Listed here are the in-plane Young's modulus and electron affinity of 6 single layers. Each value was computed with PBE in GPAW 26.7.0.

| crystal | in-plane Young's modulus (N/m) | electron affinity (eV) |
|---|---|---|
| ZnS | 44.41 | 3.52 |
| ZnGa2Se4 | 92.42 | 4.51 |
| WTeS | 111.14 | 3.49 |
| SnSeS | 60.39 | 5.33 |
| Hf3Te2SeS3 | 64.56 | 4.72 |
| CdSnO2 | 22.99 | 3.25 |

Of these crystals, WTeS has the highest in-plane Young's modulus, at 111.14 N/m. CdSnO2 has the lowest in-plane Young's modulus, at 22.99 N/m. Knowing the electron affinity of a crystal here says little about its in-plane Young's modulus. ZnS and WTeS nearly match in electron affinity, at 3.52 eV and 3.49 eV. They differ clearly in in-plane Young's modulus, at 44.41 N/m and 111.14 N/m.